## Volume per atom, elastic constant C44 and transverse speed of sound of crystals that contain lead

This section reports calculated volume per atom, elastic constant C44 and transverse speed of sound for 15 crystals that contain lead. All values come from PBEsol calculations carried out in the unnamed plane-wave code.

| crystal | volume per atom (Å³) | C44 (GPa) | transverse speed of sound (km/s) |
|---|---|---|---|
| Ba2SnPbO6 (P4/mmm) | 14.848 | 71.6 | 3.2 |
| CdPb2SeS2 (P-3m1) | 24.391 | 32.8 | 1.8 |
| Sr2HfPbO6 (Fm-3m) | 14.403 | 55.5 | 3.1 |
| SiPb (NiAs type) | 24.273 | 34.0 | 1.5 |
| ZnNiPb2 (P-3m1) | 20.660 | 36.5 | 1.6 |
| Ti3SnPb2O9 (P-3m1) | 11.981 | 94.7 | 3.6 |
| Ge3Pb (P-4m2) | 27.034 | 33.6 | 2.0 |
| MoPb2 (P6_222) | 21.528 | 46.6 | 1.9 |
| TiRuPb2O6 (P4/mmm) | 12.022 | 76.3 | 3.0 |
| ZnPbP2 (I-42d) | 23.492 | 45.1 | 2.4 |
| BaSn2PbO6 (P4/mmm) | 13.756 | 85.0 | 3.3 |
| TaAlPb2O6 (Fm-3m) | 11.990 | 110.4 | 3.1 |
| Ba4PbO5 (I4/m) | 19.953 | 33.1 | 2.3 |
| AuPb (NiAs type) | 24.802 | 25.7 | 1.1 |
| Au2Pb (I4_1/amd) | 20.971 | 29.0 | 1.2 |

As a rule, though not without exceptions, the crystals with a higher transverse speed of sound are also those with a higher elastic constant C44. One departure from the trend involves Ba4PbO5 and ZnNiPb2. The transverse speed of sound is 2.3 km/s for Ba4PbO5 and 1.6 km/s for ZnNiPb2, whereas the elastic constant C44 is 33.1 GPa and 36.5 GPa respectively, so the elastic constant C44 of Ba4PbO5 is lower despite its higher transverse speed of sound. The highest transverse speed of sound in the table belongs to Ti3SnPb2O9 (3.6 km/s). The lowest transverse speed of sound belongs to AuPb (1.1 km/s).